Crystals that contain zirconium: formation energy, maximum zone-centre phonon frequency without LO shift and minimum optical phonon frequency

For this table we took 10 crystals that contain zirconium and ran MACE-MPA-0 calculations in MACE to get their formation energy, maximum zone-centre phonon frequency without LO shift and minimum optical phonon frequency. The mean atomic mass was simply worked out from each formula and was not part of the calculated results.

| crystal | formation energy (eV/atom) | max. phonon at Γ, no LO shift (cm⁻¹) | min. optical phonon at Γ (cm⁻¹) | mean atomic mass (u) |
|---|---|---|---|---|
| Zr2NbW3N6 (P3m1) | −0.705 | 520.88 | 34 | 75.9 |
| PbZrO3 (Amm2) | −2.589 | 537.25 | −70 | 69.3 |
| ZrHfO4 (C2/m) | −3.555 | 688.66 | 67 | 55.6 |
| ZrS2 (Pca2_1) | −1.399 | 324.63 | 70 | 51.8 |
| SrZrN2 (R-3m) | −1.340 | 556.62 | 83 | 51.7 |
| ZrSi4Ge4C (Imm2) | 0.101 | 479.11 | 33 | 50.6 |
| ZrTiMoN3 (P3m1) | −1.216 | 481.85 | 101 | 46.2 |
| NaYZr2O6 (Fm-3m) | −3.001 | 870.85 | −306 | 39.0 |
| Zr2GeO6 (C222) | −2.747 | 865.45 | −38 | 39.0 |
| ZrTiO4 (C2/m) | −3.349 | 770.59 | 75 | 33.8 |

As a tendency rather than a strict rule, the crystals with the higher formation energies had the lower maximum zone-centre phonon frequencies without LO shift. An exception we marked was Zr2NbW3N6. Its formation energy of −0.705 eV/atom was higher than the −1.399 eV/atom of ZrS2, but its maximum zone-centre phonon frequency without LO shift of 520.88 cm⁻¹ came out higher than the 324.63 cm⁻¹ of ZrS2. NaYZr2O6 and ZrHfO4 broke the pattern too: NaYZr2O6 had the higher formation energy, −3.001 eV/atom against −3.555 eV/atom, yet its maximum zone-centre phonon frequency without LO shift was higher, 870.85 cm⁻¹ against 688.66 cm⁻¹. NaYZr2O6 stood out with the highest maximum zone-centre phonon frequency without LO shift of the set, 870.85 cm⁻¹, and ZrS2 with the lowest maximum zone-centre phonon frequency without LO shift, 324.63 cm⁻¹. As we went through the phonon table, we read each negative frequency as an imaginary one. That pointed to a structure that was not stable in this form. We should keep in mind that calculations of this kind do not settle whether all of these crystals can be made. Some are known only on paper.